**Table of minimum direct gap, electron affinity, surface energy and ionisation energy for films that contain gallium**

The unnamed code was used with r2SCAN+rVV10 to calculate the minimum direct gap, electron affinity, surface energy and ionisation energy of the 13 films that contain gallium tabulated below.

| crystal | crystal structure | film | minimum direct gap (eV) | electron affinity (eV) | surface energy (J/m²) | ionisation energy (eV) |
|---|---|---|---|---|---|---|
| Y2ScGaN4(11-20) | R3m | 8.2 Å | 1.05 | 2.27 | 2.34 | 3.25 |
| Na2GaCoO4(010) | C2/m | 5.9 Å | 0.84 | 3.26 | 1.85 | 4.09 |
| TaGaO4(010) | P2/c | 11.2 Å | 3.71 | 4.19 | 1.69 | 7.90 |
| InGaZnO4(11-20) | R3m | 8.4 Å | 2.03 | 4.37 | 1.44 | 6.25 |
| Al4GaP5(100) | Imm2 | 7.8 Å | 1.75 | 4.23 | 1.13 | 5.95 |
| AlGa3PN3(010) | Cm | 6.7 Å | 2.00 | 3.56 | 1.11 | 5.57 |
| Al3GaP2N2(11-20) | P3m1 | 5.2 Å | 1.79 | 3.98 | 0.97 | 5.62 |
| GaP(110) | zinc blende | 3.9 Å | 2.39 | 3.70 | 0.83 | 5.82 |
| AlGaIn3P5(010) | Cm | 4.0 Å | 2.19 | 3.59 | 0.75 | 5.79 |
| Ga3As2P(100) | I-4m2 | 4.0 Å | 1.85 | 3.61 | 0.73 | 5.46 |
| SrAlGaSe4(101) | P4/nbm | 9.6 Å | 2.42 | 3.57 | 0.73 | 5.96 |
| GaAg2BS4(100) | I-4 | 5.5 Å | 1.90 | 3.79 | 0.72 | 5.60 |
| GaInAs2(11-20) | P3m1 | 10.4 Å | 1.29 | 3.98 | 0.61 | 5.27 |

On the whole, minimum direct gap and ionisation energy rise together: where the minimum direct gap is larger, the ionisation energy tends to be higher as well. One counter-example is AlGa3PN3(010), whose minimum direct gap of 2.00 eV is larger than the 1.75 eV of Al4GaP5(100). Even so, its ionisation energy is lower, at 5.57 eV compared with 5.95 eV.

GaP(110) is a further exception: its minimum direct gap of 2.39 eV is larger than the 2.03 eV of InGaZnO4(11-20), yet its ionisation energy of 5.82 eV is lower than that of InGaZnO4(11-20) (6.25 eV). The largest minimum direct gap in the table belongs to TaGaO4(010) (3.71 eV), and the smallest to Na2GaCoO4(010) (0.84 eV).